The table lists the mean nearest-neighbour distance, density and formation energy of 11 crystals that contain germanium, calculated with r2SCAN in GPAW 26.7.0.

| crystal | structure | mean nearest-neighbour distance (Å) | density (g/cm³) | formation energy (eV/atom) |
|---|---|---|---|---|
| ScRuGe2 | Heusler | 2.74 | 7.650 | -0.40 |
| HfTiSi2Ge2 | P2 | 2.60 | 7.429 | -0.43 |
| Ge5Sn2Pb | P3m1 | 2.59 | 6.029 | 0.16 |
| Ti2TaPd3SiGe2 | Pm | 2.52 | 9.208 | -0.65 |
| Ge5Sn | I-4m2 | 2.50 | 5.388 | 0.04 |
| TaSi3Ge4 | P-43m | 2.44 | 5.074 | 0.41 |
| PdPt3Si3Ge | Pm | 2.43 | 11.422 | -0.60 |
| Ni2SiGe | Pmc2_1 | 2.29 | 7.175 | -0.35 |
| Hf3Ge2PbC2 | Cmm2 | 2.28 | 8.679 | 0.10 |
| GeC | zinc blende | 1.98 | 5.877 | 0.32 |
| Si4GeC3 | P-4m2 | 1.97 | 3.674 | 0.07 |

The highest formation energy is found for TaSi3Ge4 and the lowest for Ti2TaPd3SiGe2, with 0.41 eV/atom and -0.65 eV/atom. In most cases, a crystal with a higher formation energy has a lower density.

Hf3Ge2PbC2 runs against this: its formation energy is higher than that of Ni2SiGe (0.10 eV/atom against -0.35 eV/atom), yet its density is higher (8.679 g/cm³ against 7.175 g/cm³). For the 3 crystals that contain carbon, the mean formation energy comes to 0.16 eV/atom. For the others it comes to -0.23 eV/atom.